**Calculated mean nearest-neighbour distance, degree of spin polarisation near the Fermi level, formation energy and density of crystals of three elements**

The following table reports calculated mean nearest-neighbour distance, degree of spin polarisation near the Fermi level, formation energy and density for 16 crystals of three elements. The calculations were made with r2SCAN, and VASP 6.6.1 was used throughout.

```
crystal                    mean nearest-neighbour distance (Å)  degree of spin polarisation (%)  formation energy (eV/atom)  density (g/cm³)
VAlO3 (cubic perovskite)                                1.9458                           100.00                     -2.2210            4.504
CoNiO3 (R-3)                                            1.8825                            99.99                     -1.2292            6.289
TiAlFe2 (Heusler)                                       2.5082                            91.17                     -0.2798            6.375
CdCo4O5 (I-4m2)                                         1.9919                            84.82                     -1.1146            5.675
MgVN2 (P6_3/mmc)                                        2.0700                            70.36                     -1.2051            4.710
MnFe3Co2 (P-3m1)                                        2.4496                            58.49                     -0.0633            8.033
NiHgF3 (cubic perovskite)                               2.1757                            45.10                     -1.6793            8.093
MnPdO2 (R-3m)                                           1.9969                            43.15                     -1.4621            6.926
Mn3AlC (Pm-3m)                                          2.1441                            36.96                     -0.2122            5.449
MnFeSb (P-62m)                                          2.6254                            33.03                      0.1359            7.866
MnFeBi (P-62m)                                          2.7206                            29.27                      0.4561            9.488
ZnCo2Ge (Heusler)                                       2.4562                            27.61                     -0.0275            9.312
MnCo2Pb (Heusler)                                       2.6339                            25.96                      0.1698           11.216
BaCuO2 (Pmma)                                           2.1260                            24.31                     -1.8033            6.092
MnPtBi (P4_2/mmc)                                       2.7924                             8.25                     -0.2569           11.406
GaFeCo2 (Heusler)                                       2.4545                             4.72                     -0.2786            8.877
```

At the upper end of the range in degree of spin polarisation near the Fermi level stands VAlO3, with 100.00 %. At the lower end stands GaFeCo2, with 4.72 %. A tendency is apparent: the density is mostly lower in those crystals where the degree of spin polarisation near the Fermi level is higher. An exception is found in NiHgF3 and BaCuO2. The degree of spin polarisation near the Fermi level of NiHgF3 is higher (45.10 % against 24.31 %), but its density, at 8.093 g/cm³, is higher than that of BaCuO2, at 6.092 g/cm³.